Here we consider 12 crystals of four elements and report their elastic constant C11 and bulk modulus, which were calculated at the MACE-MPA-0 level with MACE 0.3.16. These results do not establish that each crystal can actually be made. Some of the structures considered exist only on paper.

```
crystal             C11 (GPa)  bulk modulus (GPa)
TiIr3Ru3Mo (P4mm)         476               299.5
ZrNb2WN4 (P3m1)           462               291.7
Co6PdPtSi8 (R3)           340               225.3
ScNbSi2O8 (I-4m2)         339               199.0
BaCaGe2O6 (P4/mmm)        256               158.8
ZrMnB2O6 (R-3)            272               139.1
Ba2FeBiO6 (Fm-3m)         187               115.6
BaSrRhO4 (I4mm)           167                99.4
Al3In3AsP5 (P3m1)         124                76.1
Al3Ga2SbAs4 (R3m)         117                68.2
MgCd3Se2S2 (P3m1)          67                45.9
Li4InAg2Bi (R3m)           72                35.4
```

In most cases, a crystal with a higher bulk modulus than another also has a higher elastic constant C11. An example of an exception is provided by BaCaGe2O6 and ZrMnB2O6. The bulk modulus is higher for BaCaGe2O6 (158.8 GPa) than for ZrMnB2O6 (139.1 GPa), but the elastic constant C11 is lower for BaCaGe2O6, at 256 GPa against 272 GPa. At one end of the range stands TiIr3Ru3Mo, with a bulk modulus of 299.5 GPa, and at the other Li4InAg2Bi, with 35.4 GPa.